Calculated maximum atomic spin moment and maximum gap near the Fermi level for point defects in crystals that contain oxygen

The table below lists the maximum atomic spin moment and maximum gap near the Fermi level of 10 point defects in crystals that contain oxygen, all calculated with B3PW91 in VASP 6.6.1. Each crystal structure was first relaxed with r2SCAN, and the calculations started from these geometries.

```json
[
  {"crystal": "V2O5", "crystal structure": "C2/c", "defect": "Mo-doped, cell of 42 atoms", "max. spin moment of an atom (μB)": 0.76, "max. gap near the Fermi level (eV)": 1.560},
  {"crystal": "LiO", "crystal structure": "P6_3/mmc", "defect": "Fe-doped, cell of 72 atoms", "max. spin moment of an atom (μB)": 0.74, "max. gap near the Fermi level (eV)": 1.178},
  {"crystal": "LiNbO3", "crystal structure": "R3c", "defect": "Ga-doped, cell of 40 atoms", "max. spin moment of an atom (μB)": 0.52, "max. gap near the Fermi level (eV)": 2.651},
  {"crystal": "Li3TaO4", "crystal structure": "I-43m", "defect": "Zn-doped, cell of 32 atoms", "max. spin moment of an atom (μB)": 0.43, "max. gap near the Fermi level (eV)": 3.683},
  {"crystal": "CaGe2O5", "crystal structure": "Pbam", "defect": "In-doped, cell of 32 atoms", "max. spin moment of an atom (μB)": 0.28, "max. gap near the Fermi level (eV)": 3.378},
  {"crystal": "LiNbO2", "crystal structure": "P6_3/mmc", "defect": "B-doped, cell of 32 atoms", "max. spin moment of an atom (μB)": 0.27, "max. gap near the Fermi level (eV)": 0.283},
  {"crystal": "La2O3", "crystal structure": "P-3m1", "defect": "Pb-doped, cell of 45 atoms", "max. spin moment of an atom (μB)": 0.23, "max. gap near the Fermi level (eV)": 3.204},
  {"crystal": "Mg3ZnGe2O8", "crystal structure": "R-3m", "defect": "In-doped, cell of 28 atoms", "max. spin moment of an atom (μB)": 0.22, "max. gap near the Fermi level (eV)": 3.012},
  {"crystal": "LiTaO3", "crystal structure": "R3c", "defect": "Pb-doped, cell of 40 atoms", "max. spin moment of an atom (μB)": 0.16, "max. gap near the Fermi level (eV)": 3.459},
  {"crystal": "InCuO2", "crystal structure": "R-3m", "defect": "P-doped, cell of 28 atoms", "max. spin moment of an atom (μB)": 0.14, "max. gap near the Fermi level (eV)": 1.268}
]
```

The maximum atomic spin moment does not follow the maximum gap near the Fermi level in any recognisable way in this set.